## Crystals that contain aluminium, band gap and c/a ratio

The table lists the band gap and c/a ratio of 8 crystals that contain aluminium, calculated with r2SCAN in the unnamed plane-wave code.

```
crystal	band gap (eV)	c/a
TiAl3 (I4/mmm)	0.00	2.24
MgAl2C2 (P-3m1)	2.13	1.72
TiAl (P4/mmm)	0.00	1.44
Al2Cu (I4/mcm)	0.00	0.80
Al2O3 (corundum)	7.14	2.73
AlN (wurtzite)	4.88	1.60
V2AlC (P6_3/mmc)	0.00	4.55
CaAlSiH (P3m1)	0.64	1.15
```

The c/a ratio does not follow the band gap in any evident way in this table.